**Crystals that contain bismuth, calculated minimum direct gap, formation energy and volume per atom**

Below are minimum direct gap, formation energy and volume per atom of 15 crystals that contain bismuth. We calculated them with the unnamed code at the PBE+D3(BJ) level.

```
crystal	minimum direct gap (eV)	formation energy (eV/atom)	volume per atom (Å³)
TaBiC2 (P6_3mc)	1.225	0.702	18.604
AuBiF4 (Cmmm)	0.550	-1.526	19.510
LuBiS2O (P4/nmm)	0.856	-1.776	20.667
Bi2SBr2O (P-4m2)	1.623	-0.826	23.358
LaBiSe2O (P4/nmm)	0.847	-1.764	24.694
LaBiI2O2 (P4mm)	1.926	-2.063	25.079
BiSb3Te3S3 (R3m)	0.358	-0.222	27.828
LaBiTe2O (P4/nmm)	0.779	-1.564	28.653
AuBiCl4 (Cmmm)	0.912	-0.674	28.770
InBi2SbTe4S2 (Pm)	0.550	-0.308	29.431
Bi4Te3S3 (C2/m)	0.181	-0.332	29.715
Bi2TeSe2 (R-3m)	0.540	-0.315	29.921
InBi3Te3Se3 (R3m)	0.503	-0.313	30.016
BiSb3Te5Se (R3m)	0.157	-0.167	31.029
Bi2Te3 (R-3m)	0.262	-0.232	33.647
```

Bi2Te3 has the largest volume per atom here (33.647 Å³). TaBiC2 has the smallest (18.604 Å³). In this table, the minimum direct gap tends to drop as the volume per atom rises. Compare AuBiCl4 (volume per atom 28.770 Å³, minimum direct gap 0.912 eV) with AuBiF4 (volume per atom 19.510 Å³, minimum direct gap 0.550 eV). Here the crystal with the larger volume per atom has the larger minimum direct gap. Likewise, LaBiI2O2 and LuBiS2O do not follow the tendency. The volume per atom is larger for LaBiI2O2 (25.079 Å³) than for LuBiS2O (20.667 Å³). The minimum direct gap of LaBiI2O2 is nonetheless larger (1.926 eV vs. 0.856 eV). 8 crystals in the table contain tellurium. Their mean volume per atom is 30.030 Å³, compared with 22.955 Å³ for the remaining ones.